Listed below are 11 crystals of space group P6_3mc with their maximum atomic spin moments, calculated in VASP 6.6.1 at the r2SCAN level. Structural relaxation was done in advance, with PBE+U. The calculations do not determine the mean atomic mass, which the formula gives. Not all of these crystals are necessarily possible to make. Calculations of this type cannot decide that, and some exist only on paper.

```
crystal    mean atomic mass (u)  max. spin moment of an atom (μB)
Cs6MnO4                    83.3                              4.34
MgCoIr3O8                  60.6                              2.57
Rb6MnO4                    57.4                              4.37
Ba3Fe2WO9                  56.8                              4.00
Mn3BiO6                    47.0                              3.76
Rb3K3NiO4                  45.1                              1.61
BaMn5O7                    40.3                              4.35
Ni4OF6                     33.2                              1.76
K6MnO4                     32.1                              4.36
ScMn3CuO8                  30.9                              3.06
Na6MnO4                    23.4                              4.34
```

The maximum atomic spin moment is largest for Rb6MnO4, at 4.37 μB, and smallest for Rb3K3NiO4, at 1.61 μB. The mean atomic mass and the maximum atomic spin moment appear unrelated in these data. The series Na6MnO4 4.34 μB, K6MnO4 4.36 μB, Rb6MnO4 4.37 μB, Cs6MnO4 4.34 μB varies a single element down its group. The maximum atomic spin moment rises at some steps and falls at others.